# Table of point defects in crystals that contain silicon with distance to the site's neighbours and substitution energy

The distance to the site's neighbours and substitution energy of 15 point defects in crystals that contain silicon are given below. Each value is a calculated result. The calculations used r2SCAN in the unnamed plane-wave code.

```
crystal    crystal structure                      defect  mean distance to neighbours (Å)  substitution energy (eV)
Ca5Si3                I4/mcm  Sn-doped, cell of 32 atoms                           3.3417                     -0.95
ZnAg6Si                 Pmm2  Li-doped, cell of 32 atoms                           2.8182                     -0.93
Ir4SiGe3                  R3  Al-doped, cell of 32 atoms                           2.8005                     -0.76
Ti2Si3Ge                  P2  As-doped, cell of 36 atoms                           2.7126                     -0.38
W4Si7Ge                 Amm2  Ni-doped, cell of 36 atoms                           2.5994                      1.31
W2MoSi6                 C222   V-doped, cell of 36 atoms                           2.5755                     -0.29
CoSi                   P2_13  Fe-doped, cell of 32 atoms                           2.5370                      1.50
NiSi                   P2_13  Al-doped, cell of 32 atoms                           2.4550                     -1.10
Si3Ge6Sn                 R3m  Ga-doped, cell of 30 atoms                           2.4402                      0.06
SiGe             zinc blende  As-doped, cell of 32 atoms                           2.4355                      0.70
LaRhSi                 P2_13  Ga-doped, cell of 24 atoms                           2.4324                      0.84
Si9Ge                    R3m  Al-doped, cell of 40 atoms                           2.4304                      0.95
Ti3SiC2             P6_3/mmc   P-doped, cell of 48 atoms                           2.2851                      1.42
MgZnSi2O6                 R3  Sb-doped, cell of 40 atoms                           2.0716                      7.08
Si7Ge                     R3   C-doped, cell of 32 atoms                           1.9892                      1.18
```

The substitution energy ranges from -1.10 eV to 7.08 eV. The low end is Al-doped NiSi. The high end is Sb-doped MgZnSi2O6. Crystals with a larger distance to the site's neighbours mostly have a lower substitution energy. This is a tendency, not a strict rule. As-doped Ti2Si3Ge and Al-doped NiSi go against this tendency. As-doped Ti2Si3Ge has the larger distance to the site's neighbours, 2.7126 Å against 2.4550 Å. Yet its substitution energy is higher, -0.38 eV against -1.10 eV.

Defects are taken as neutral. The reference for exchanged atoms is the pure elements.